# Crystals of space group Pm that contain nitrogen: calculated lattice parameter b and volume per atom

Using SCAN in VASP, we computed the lattice parameter b and volume per atom of 8 crystals of space group Pm that contain nitrogen. The table summarizes what came out.

```
crystal,b (Å),volume per atom (Å³)
CrMo3CN3,2.8368,9.6
SiGe5N8,3.0649,12.2
Al2GaInN4,3.2155,11.8
Ga3InN4,3.2622,12.4
Al3Ga2In3N8,3.2642,12.4
GaInSb2N4,3.3645,16.6
Ga2In2AsN3,3.5517,15.9
GaIn3As3N,3.9983,23.2
```

Sorting by volume per atom and by lattice parameter b gives broadly similar orders, since crystals with a larger volume per atom tend to have a larger lattice parameter b. When SiGe5N8 and Al2GaInN4 are compared, the tendency is reversed: SiGe5N8 has the larger volume per atom, 12.2 Å³ against 11.8 Å³, yet its lattice parameter b is smaller, 3.0649 Å against 3.2155 Å.